## Calculated outward shift of the neighbours, maximum shift of a host atom, gap between filled and empty levels and maximum atomic spin moment for point defects in crystals that contain bismuth

The 6 point defects in crystals that contain bismuth in the table below are compared by their outward shift of the neighbours, maximum shift of a host atom, gap between filled and empty levels and maximum atomic spin moment. Every entry is a calculated value, obtained with r2SCAN as implemented in the unnamed plane-wave code.

\begin{tabular}{lrrrrrr}
\hline
crystal & crystal structure & defect & mean outward shift of neighbours (Å) & max. shift of a host atom (Å) & gap between filled and empty levels (eV) & max. spin moment of an atom (μB) \\
\hline
Na3Bi & Fm-3m & Bi vacancy, cell of 31 atoms & -0.050 & 0.2 & 0.00 & 0.03 \\
ScAlBi2O6 & R3 & Al vacancy, cell of 39 atoms & 0.259 & 0.5 & 0.00 & 0.05 \\
NaTi2BiO6 & R3 & Na-on-Ti antisite (6-fold site), cell of 30 atoms & 0.257 & 0.6 & 0.03 & 0.31 \\
SiBiTe3 & – & Te-on-Bi antisite, sheet, cell of 30 atoms & -0.017 & 0.0 & 0.00 & 0.40 \\
MoBiF6 & R-3 & Bi-on-Mo antisite, cell of 32 atoms & 0.140 & 0.6 & 2.35 & 1.97 \\
BiFeO3 & R3c & Fe vacancy, cell of 39 atoms & 0.180 & 0.3 & 0.57 & 3.77 \\
\hline
\end{tabular}

Crystals with a larger maximum atomic spin moment tend, on the whole, to have a larger gap between filled and empty levels as well. The trend fails for the Te-on-Bi antisite in SiBiTe3 against the Na-on-Ti antisite in NaTi2BiO6: the Te-on-Bi antisite in SiBiTe3 leads in maximum atomic spin moment (0.40 μB against 0.31 μB), but its gap between filled and empty levels is smaller (0.00 eV against 0.03 eV).